Below are calculated values of net spin moment per atom, layer spacing and electron affinity for 6 sheets that contain sulfur. The calculations used r2SCAN+rVV10 in VASP 6.6.1.

```json
[
  {"crystal": "CrPS4", "net moment per atom (μB)": 0.50, "layer spacing (Å)": 6.179, "electron affinity (eV)": 4.76},
  {"crystal": "MnPS3", "net moment per atom (μB)": 1.00, "layer spacing (Å)": 6.479, "electron affinity (eV)": 4.89},
  {"crystal": "CoC2S2N2", "net moment per atom (μB)": 0.14, "layer spacing (Å)": 5.763, "electron affinity (eV)": 4.99},
  {"crystal": "CrSBr", "net moment per atom (μB)": 1.00, "layer spacing (Å)": 8.016, "electron affinity (eV)": 5.55},
  {"crystal": "CrCoS2Br2", "net moment per atom (μB)": 0.50, "layer spacing (Å)": 7.989, "electron affinity (eV)": 5.73},
  {"crystal": "VSnS4", "net moment per atom (μB)": 0.17, "layer spacing (Å)": 5.729, "electron affinity (eV)": 6.34}
]
```

A similar layer spacing does not mean a similar net spin moment per atom. CrSBr has 8.016 Å and 1.00 μB, while CrCoS2Br2 has 7.989 Å and 0.50 μB. The layer spacing and the net spin moment per atom tend to rise together. Some crystals do not follow this. CoC2S2N2 has a larger layer spacing than VSnS4, at 5.763 Å against 5.729 Å. Yet its net spin moment per atom is smaller, at 0.14 μB against 0.17 μB.